# Table of density and volume per atom for crystals that contain nitrogen

This table records the density and volume per atom calculated for 13 crystals that contain nitrogen. VASP was used with r2SCAN throughout.

| crystal | density (g/cm³) | volume per atom (Å³) |
|---|---|---|
| MgZnSiGeN4 (P1) | 4.7 | 11.0 |
| ZnAl2SiN4 (Pm) | 4.1 | 10.4 |
| MgWN2 (P6_3/mmc) | 10.1 | 9.7 |
| GdN (zinc blende) | 7.5 | 18.9 |
| YSc2In2N5 (Cmmm) | 6.3 | 12.7 |
| B2SbN (P3m1) | 5.4 | 12.1 |
| ZrTi3N4 (R-3m) | 5.9 | 10.2 |
| Ga2AsN (Pmn2_1) | 5.8 | 16.3 |
| Hf3Ti4N7 (R-3m) | 9.4 | 10.4 |
| CaCd2C3N6 (C2/m) | 3.9 | 13.7 |
| TaNb2CN2 (P3m1) | 10.2 | 11.1 |
| Al2GaInN4 (Pm) | 5.1 | 11.9 |
| TiW3N2 (Imm2) | 14.5 | 12.0 |

Sorting the crystals by density did not bring the volumes per atom into any clear order. For density, the mean atomic mass in u was divided by the volume per atom in Å³. The result was multiplied by 1.6605 to express it in g/cm³. Similar densities did not mean similar volumes per atom. ZrTi3N4 and Ga2AsN had densities of 5.9 g/cm³ and 5.8 g/cm³ but volumes per atom of 10.2 Å³ and 16.3 Å³.